We ran SCAN calculations in VASP on 8 crystals of space group C2, and what you see in the table are the resulting lattice parameter b and band gap.

| crystal | b (Å) | band gap (eV) |
|---|---|---|
| Si3GeO8 | 7.00 | 5.42 |
| TiGeSn2Se4S4 | 10.04 | 1.29 |
| In2SeS2 | 6.72 | 0.43 |
| In2TeS2 | 6.93 | 0.00 |
| SiGeSn2Se4S4 | 9.58 | 2.11 |
| Hf2CN | 9.67 | 0.00 |
| ZrGeSn2Se4S4 | 10.02 | 1.68 |
| LaScSi2O7 | 8.78 | 5.25 |

For Si3GeO8 and In2TeS2 the lattice parameter b hardly differs (7.00 Å and 6.93 Å), while the band gap clearly does (5.42 eV and 0.00 eV). So here the band gap doesn't follow the lattice parameter b in any obvious way. The 3 crystals that contain silicon have a mean band gap of 4.26 eV, and the rest have one of 0.68 eV.